The following table covers 9 crystals that contain platinum and gives their mean nearest-neighbour distance and formation energy as calculated with rVV10 in the unnamed code.

| crystal | mean nearest-neighbour distance (Å) | formation energy (eV/atom) |
|---|---|---|
| PtMoS4 (C2/m) | 2.445 | -0.46 |
| FePtH4O4 (P2/m) | 1.225 | -0.70 |
| PtWSe4 (P3m1) | 2.574 | -0.22 |
| Pt2ReSnS8 (Cm) | 2.441 | -0.40 |
| VPt2S6 (C2/m) | 2.418 | -0.56 |
| NbPt2S6 (C2/m) | 2.443 | -0.60 |
| TaPt2S6 (C2/m) | 2.442 | -0.61 |
| PtMo3Te2Se6 (Pm) | 2.603 | -0.31 |
| PtMo3Te5Se3 (Pm) | 2.667 | -0.19 |

Crystals with a larger mean nearest-neighbour distance mostly have a higher formation energy as well. The trend fails for NbPt2S6 against Pt2ReSnS8: NbPt2S6 leads in mean nearest-neighbour distance (2.443 Å against 2.441 Å), but its formation energy is lower (-0.60 eV/atom against -0.40 eV/atom). The pair of TaPt2S6 and VPt2S6 likewise runs against the trend. Although TaPt2S6 has a larger mean nearest-neighbour distance (2.442 Å, against 2.418 Å), its formation energy is lower, at -0.61 eV/atom compared with -0.56 eV/atom for VPt2S6. Pt2ReSnS8 and TaPt2S6 agree closely in mean nearest-neighbour distance at 2.441 Å and 2.442 Å, but their formation energies of -0.40 eV/atom and -0.61 eV/atom are clearly apart.